**Crystals that contain zirconium: computed mean nearest-neighbour distance and density**

Using VASP at the r2SCAN level, we obtain the mean nearest-neighbour distance and density of 10 crystals that contain zirconium, listed in the table. The formula fixes the mean atomic mass, so this column is not a calculated result.

```
crystal       structure  mean nearest-neighbour distance (Å)  mean atomic mass (u)  density (g/cm³)
Sr4ZrTi3O12        Pmmm                                 2.11                  38.9            5.135
SrZrO3             Pnma                                 2.19                  45.4            5.408
ZrMoN2            P-3m1                                 2.23                  53.8            8.040
ZrNb2Mo3N6         P3m1                                 2.20                  54.1            8.444
Zr4GeP7              Pm                                 2.61                  54.5            5.311
Zr3HfNb4N8        P-6m2                                 2.23                  58.5            8.641
Zr5HfC6            C2/m                                 2.34                  58.9            7.536
ZrTi3Ge2           I4mm                                 2.70                  63.3            6.107
ZrHfSi3Ge            Cm                                 2.58                  71.1            7.009
Zr4Ag4Si3Ge5       I4mm                                 2.72                  77.7            7.300
```

The largest value of the mean nearest-neighbour distance belongs to Zr4Ag4Si3Ge5 (2.72 Å) and the smallest to Sr4ZrTi3O12 (2.11 Å). Crystals with a larger mean nearest-neighbour distance mostly have a higher mean atomic mass as well. Zr4GeP7 departs from this tendency. Its mean nearest-neighbour distance is larger than that of Zr5HfC6 (2.61 Å against 2.34 Å), but its mean atomic mass is lower (54.5 u against 58.9 u).